Crystals that contain nickel: volume per atom and net spin moment per atom

For 10 crystals that contain nickel, the volume per atom and net spin moment per atom were calculated with PBE using VASP 6.6.1, and the results are collected in the table below. The mean atomic mass needs no calculation, since it follows from the formula alone.

| crystal | volume per atom (Å³) | net moment per atom (μB) | mean atomic mass (u) |
|---|---|---|---|
| Ni4SiGe8 (I4_1/a) | 16.6 | 0.000 | 64.92 |
| YNi5Sb (Pnma) | 14.3 | 0.000 | 72.02 |
| Ga3Ni9Mo2 (P-3m1) | 13.6 | 0.000 | 66.38 |
| LuNi9Hg2 (P4/mbm) | 13.5 | 0.270 | 92.03 |
| Co10NiAg (P3m1) | 11.5 | 1.451 | 62.99 |
| Mn6Ni2CN (P4/mmm) | 11.3 | 1.712 | 47.30 |
| TiV2Co6Ni3 (R-3m) | 11.2 | 0.294 | 56.62 |
| NiO (I-4m2) | 11.0 | 0.000 | 37.35 |
| VCo2Ni (R-3m) | 11.0 | 0.000 | 56.88 |
| FeNiO2 (C2/m) | 9.6 | 0.000 | 36.63 |

Ni4SiGe8 has the largest volume per atom in the table, at 16.6 Å³, whereas the smallest volume per atom belongs to FeNiO2, at 9.6 Å³. The mean atomic mass and the volume per atom broadly move together. A crystal with a higher mean atomic mass will usually have a larger volume per atom, though not always. Compare LuNi9Hg2 with Ni4SiGe8: LuNi9Hg2 has the higher mean atomic mass (92.03 u against 64.92 u) but the smaller volume per atom (13.5 Å³ against 16.6 Å³).

Calculations with PBE normally overestimate the volume slightly, and therefore underestimate the density slightly.